Table 1 gives calculated values of density of states near the Fermi level and net spin moment per atom for 11 films with (100) faces. The calculations used r2SCAN and were run in VASP 6.6.1. The atomic positions and cell shapes had been optimised with PBEsol in advance.

| crystal | crystal structure | film | DOS within 0.2 eV of the Fermi level (states/eV per atom) | net moment per atom (μB) |
|---|---|---|---|---|
| Fe2Ni5(100) | C2/m | 5.0 Å | 1.02 | 1.415 |
| CaCo2P2(100) | I4/mmm | 3.8 Å | 0.60 | 0.304 |
| CoPdGe(100) | P4/nmm | 7.1 Å | 0.55 | 0.431 |
| FeNi(100) | Pmmn | 5.0 Å | 0.93 | 1.862 |
| MgMn2ZnGe2(100) | – | 8 Å, Zn at the surface | 0.57 | 1.058 |
| MnAlGe(100) | P4/nmm | 5.8 Å | 0.48 | 1.045 |
| LiMnAs(100) | P4/nmm | 9.6 Å | 0.55 | 1.058 |
| CoPd(100) | Pmmn | 9.2 Å | 0.81 | 1.169 |
| Co3Pd(100) | Imm2 | 7.7 Å | 0.73 | 1.495 |
| FeNi3Pt(100) | – | 7 Å, Pt at the surface | 1.03 | 1.117 |
| FeNi3(100) | Pmmn | 4.0 Å | 0.95 | 1.311 |

At 1.03 states/eV per atom, the density of states near the Fermi level of FeNi3Pt(100) is the highest in the set. At 0.48 states/eV per atom, that of MnAlGe(100) is the lowest. The data show a tendency for the density of states near the Fermi level and the net spin moment per atom to move together. A crystal with a higher density of states near the Fermi level mostly has a larger net spin moment per atom. The trend does not hold for FeNi3Pt(100) relative to Co3Pd(100). The density of states near the Fermi level is higher for FeNi3Pt(100) (1.03 states/eV per atom) than for Co3Pd(100) (0.73 states/eV per atom). The net spin moment per atom of FeNi3Pt(100) (1.117 μB) is nonetheless smaller than that of Co3Pd(100) (1.495 μB). The mean density of states near the Fermi level is 0.98 states/eV per atom over the 4 crystals that contain nickel. Over all other crystals it is 0.61 states/eV per atom.